Degrees of spin polarisation near the Fermi level of selected crystals of three elements

For 18 crystals of three elements I calculated degrees of spin polarisation near the Fermi level with PBE. The runs were done in FLEUR, and the results are in the table. Mean atomic mass is fixed by composition and is listed for reference, not as a result.

```
crystal	structure	mean atomic mass (u)	degree of spin polarisation (%)
SrMnPb2	I4/mmm	139.24	15.13
TiNbCo6	P4/mmm	61.80	44.63
Fe2Co3Au3	Pmmm	109.92	64.56
FeNiPt	P3m1	103.21	58.71
AlFe2Co	P4/mmm	49.40	67.27
Mn2Co3Ni3	P-4m2	57.84	15.61
CoNiRu2	P4/mmm	79.94	31.82
TiAl3O6	R3	22.48	100.00
Co2NiIr	P3m1	92.19	24.11
HfCrN2	P4/mmm	64.62	23.20
Ru6GePb	P-6m2	110.78	6.11
Sm3InN	Pm-3m	115.98	75.65
Ti2MnFe	P4/mmm	51.63	45.42
MnGaNi2	Heusler	60.51	33.34
Nb2Co3Ag	R-3m	78.41	18.03
HfVP2	Imm2	72.84	22.98
CoAg2Pb	Heusler	120.47	82.34
Cr2TeSe	P-3m1	77.64	46.80
```

Of all entries, TiAl3O6 has the highest degree of spin polarisation near the Fermi level, at 100.00 %. Ru6GePb has the lowest, at 6.11 %. In this set, degree of spin polarisation near the Fermi level does not follow mean atomic mass in any clear way. For the 3 entries that contain titanium, the average degree of spin polarisation near the Fermi level comes to 63.35 %, and for the remainder to 39.04 %.